A table of maximum atomic spin moment and density of states near the Fermi level for films with (001) faces

The table below gives the maximum atomic spin moment and density of states near the Fermi level for 6 films with (001) faces. All numbers come from PBE calculations run in FLEUR MaX-R8.1.

| crystal | crystal structure | film | max. spin moment of an atom (μB) | DOS within 0.2 eV of the Fermi level (states/eV per atom) |
|---|---|---|---|---|
| GdN(001) | – | 10 Å, Gd at the surface | 6.938 | 0.0 |
| Fe(001) | bcc | 21.3 Å | 2.959 | 1.1 |
| Ag3Ir2(001) | – | 10 Å, Ir at the surface | 1.100 | 1.1 |
| Co(001) | fcc | 15.8 Å | 1.885 | 1.2 |
| Ni2AgAu2(001) | – | 7 Å, Ni at the surface | 0.509 | 1.3 |
| Ni(001) | fcc | 3.5 Å | 0.763 | 1.7 |

The density of states near the Fermi level ranges from 0.0 states/eV per atom for GdN(001) to 1.7 states/eV per atom for Ni(001). Crystals with a higher density of states near the Fermi level tend to have a smaller maximum atomic spin moment. This is a general trend and not a strict rule. Comparing Co(001) and Ag3Ir2(001) shows an exception. The density of states near the Fermi level is higher for Co(001) (1.2 states/eV per atom) than for Ag3Ir2(001) (1.1 states/eV per atom). The maximum atomic spin moment, however, is larger for Co(001) (1.885 μB) than for Ag3Ir2(001) (1.100 μB).